Summary of substitution energy, change in volume per atom, distance to the site's neighbours and maximum gap near the Fermi level for aluminium-doped crystals that contain oxygen

All values in the table are calculated. They cover the substitution energy, change in volume per atom, distance to the site's neighbours and maximum gap near the Fermi level of 16 aluminium-doped crystals that contain oxygen and come from PBEsol runs in VASP.

| crystal | crystal structure | defect | substitution energy (eV) | change in volume (%) | mean distance to neighbours (Å) | max. gap near the Fermi level (eV) |
|---|---|---|---|---|---|---|
| ScGa2InO6 | P-3m1 | Al-doped, cell of 30 atoms | -2.822 | -1.0 | 1.868 | 2.218 |
| ZnGeO3 | R3c | Al-doped, cell of 40 atoms | -2.651 | 1.3 | 1.906 | 1.469 |
| MgZnO2 | C2 | Al-doped, cell of 36 atoms | -2.536 | 0.1 | 1.806 | 1.720 |
| ZnO | rock salt | Al-doped, cell of 32 atoms | -2.446 | 0.5 | 1.964 | 0.710 |
| ZnCdSiGeO6 | R3 | Al-doped, cell of 40 atoms | -1.773 | -1.3 | 2.051 | 2.448 |
| Mg3ZnO4 | Pm-3m | Al-doped, cell of 32 atoms | -1.670 | 0.8 | 1.949 | 1.986 |
| HfSiSn2O8 | Cmm2 | Al-doped, cell of 48 atoms | -1.585 | -1.5 | 1.972 | 2.229 |
| Cs2CdSe2O6 | R-3m | Al-doped, cell of 44 atoms | -1.528 | -1.4 | 1.973 | 3.584 |
| ZnGa2O4 | spinel | Al-doped, cell of 28 atoms | -1.491 | 0.6 | 1.837 | 2.314 |
| V2Pb3O8 | C2 | Al-doped, cell of 26 atoms | -1.354 | 0.5 | 2.471 | 2.406 |
| ZrTiPb2O6 | P4mm | Al-doped, cell of 30 atoms | -0.777 | -0.3 | 1.819 | 2.345 |
| Ba2ZnGe2O7 | P-42_1m | Al-doped, cell of 24 atoms | -0.635 | -0.4 | 1.766 | 3.204 |
| MgScGaO4 | R3m | Al-doped, cell of 28 atoms | 0.187 | 0.2 | 1.804 | 2.889 |
| ZnSiO3 | R32 | Al-doped, cell of 40 atoms | 0.555 | 0.7 | 1.919 | 3.255 |
| Zn2SiSnO6 | P2_1/c | Al-doped, cell of 40 atoms | 1.303 | 1.1 | 1.898 | 2.224 |
| MgSiO3 | R-3 | Al-doped, cell of 40 atoms | 3.893 | 1.2 | 2.022 | 5.551 |

Of these crystals, Al-doped MgSiO3 has the highest substitution energy, at 3.893 eV, whilst Al-doped ScGa2InO6 has the lowest substitution energy, at -2.822 eV. The maximum gap near the Fermi level generally follows the substitution energy: where one is higher, the other is usually larger. Compare Al-doped Zn2SiSnO6 and Al-doped Cs2CdSe2O6: 1.303 eV against -1.528 eV for the substitution energy, but 2.224 eV against 3.584 eV for the maximum gap near the Fermi level, so the maximum gap near the Fermi level of Al-doped Zn2SiSnO6 is smaller despite its higher substitution energy. The 5 crystals that contain silicon have a mean substitution energy of 0.479 eV, against -1.611 eV for the rest.

All defects are neutral, with energies given for atoms exchanged with the pure elements.